Calculated substitution energy and distance to the site's neighbours of point defects in crystals that contain silicon

We calculate the substitution energy and distance to the site's neighbours of 7 point defects in crystals that contain silicon with SevenNet-0 in SevenNet 0.13.0, and the following table reports the results.

| crystal | crystal structure | defect | substitution energy (eV) | mean distance to neighbours (Å) |
|---|---|---|---|---|
| Ni8Si3Ge | Pm | Zn-doped, cell of 24 atoms | 0.751 | 2.615 |
| Si5SnC6 | P3m1 | B-doped, cell of 48 atoms | 0.336 | 2.113 |
| Si5Ge4C | R3m | Bi-doped, cell of 30 atoms | 1.144 | 2.700 |
| Nb6AlSiC4 | P-6m2 | B-doped, cell of 48 atoms | −0.037 | 2.268 |
| ZrTi3Si4 | Pm | Na-doped, −2.4% biaxial strain in the (100) plane, cell of 32 atoms | 3.103 | 2.746 |
| Ta6AlSiC4 | P-6m2 | O-doped, cell of 48 atoms | −1.424 | 2.331 |
| LaFeSi | P4/nmm | Zn-doped, cell of 24 atoms | 0.640 | 2.491 |

Na-doped ZrTi3Si4 shows the highest substitution energy in the table (3.103 eV), while O-doped Ta6AlSiC4 shows the lowest (−1.424 eV). As a rule, though not without exception, the crystals with the higher substitution energy also show the larger distance to the site's neighbours. One exception concerns B-doped Si5SnC6 and O-doped Ta6AlSiC4: B-doped Si5SnC6 has the higher substitution energy, 0.336 eV compared with −1.424 eV, but its distance to the site's neighbours, 2.113 Å, is smaller than the 2.331 Å of O-doped Ta6AlSiC4. The mean substitution energy is 0.005 eV among the 4 crystals that contain carbon and 1.498 eV among the others. Throughout, the defects are neutral, and the pure elements serve as the reference for the atoms that are exchanged.